Below are the bulk modulus, Debye temperature and longitudinal speed of sound of 13 crystals that contain caesium, all calculated with r2SCAN in GPAW.

| crystal | structure | bulk modulus (GPa) | elastic Debye temperature (K) | longitudinal speed of sound (km/s) |
|---|---|---|---|---|
| CsRbPtI6 | F-43m | 11.0 | 100.60 | 1.902 |
| CsSnCl3 | cubic perovskite | 26.5 | 184.57 | 3.466 |
| CsSnBr3 | cubic perovskite | 22.3 | 152.11 | 2.948 |
| CsRbCd2Br6 | Fm-3m | 29.2 | 179.43 | 3.241 |
| CsCdI3 | cubic perovskite | 22.4 | 142.54 | 2.758 |
| Cs8TeSeS2 | C2/m | 13.6 | 103.49 | 2.327 |
| CsAlS2 | C2/c | 17.6 | 176.65 | 3.106 |
| CsPbCl3 | cubic perovskite | 25.4 | 162.45 | 3.111 |
| Cs2PtCl6 | Fm-3m | 13.1 | 142.99 | 2.366 |
| CsSnI3 | cubic perovskite | 17.6 | 129.69 | 2.607 |
| CsHgCl3 | cubic perovskite | 34.5 | 177.36 | 3.289 |
| Cs2PtI6 | Fm-3m | 10.4 | 99.19 | 1.860 |
| CsGeBr3 | cubic perovskite | 26.4 | 191.00 | 3.265 |

There is a tendency for a higher Debye temperature to come with a higher longitudinal speed of sound. CsRbCd2Br6 doesn't follow this. Its Debye temperature is higher than that of CsHgCl3 (179.43 K against 177.36 K), yet its longitudinal speed of sound, 3.241 km/s, is lower than the 3.289 km/s of CsHgCl3. Keep in mind that some of these crystals exist only on paper, and the calculations say nothing about whether each one can be made.